Calculated minimum optical phonon frequency, transverse speed of sound and shear modulus for crystals that contain aluminium

Each row gives one of 10 crystals that contain aluminium, with the minimum optical phonon frequency, transverse speed of sound and shear modulus calculated with MACE-MPA-0 in MACE.

| crystal | min. optical phonon at Γ (cm⁻¹) | transverse speed of sound (km/s) | shear modulus (GPa) |
|---|---|---|---|
| ScAlBi2O6 (C2/m) | -217.3 | 3.1 | 72 |
| Ba10Al10InPb (Pmm2) | 26.6 | 2.0 | 17 |
| SrZnAl2As (P3m1) | 54.8 | 1.5 | 9 |
| NbAlO4 (Pmn2_1) | 58.9 | 3.4 | 42 |
| AlFe6SnC2 (Fm-3m) | 81.1 | 3.8 | 109 |
| TiAl2Mo (Pmmm) | 86.0 | 3.1 | 51 |
| Al3NiCu2 (P-3m1) | 101.6 | 2.7 | 42 |
| Al2B3As5 (C2) | 108.1 | 3.1 | 41 |
| CrAlNi6 (P4/mmm) | 136.7 | 3.5 | 100 |
| Al2CoPt (Heusler) | 144.2 | 2.1 | 42 |

The highest shear modulus is found for AlFe6SnC2 and the lowest for SrZnAl2As, with 109 GPa and 9 GPa. Where the transverse speed of sound is higher, the shear modulus is usually higher as well. NbAlO4 has a higher transverse speed of sound than ScAlBi2O6 (3.4 km/s against 3.1 km/s). Its shear modulus, at 42 GPa, is nevertheless lower than the 72 GPa of ScAlBi2O6. Al2B3As5 and Al3NiCu2 form a further exception: Al2B3As5 has the higher transverse speed of sound (3.1 km/s against 2.7 km/s), yet its shear modulus is lower than that of Al3NiCu2 (41 GPa against 42 GPa). Phonon frequencies printed with a minus sign are imaginary. They show that the structure cannot remain stable in this form.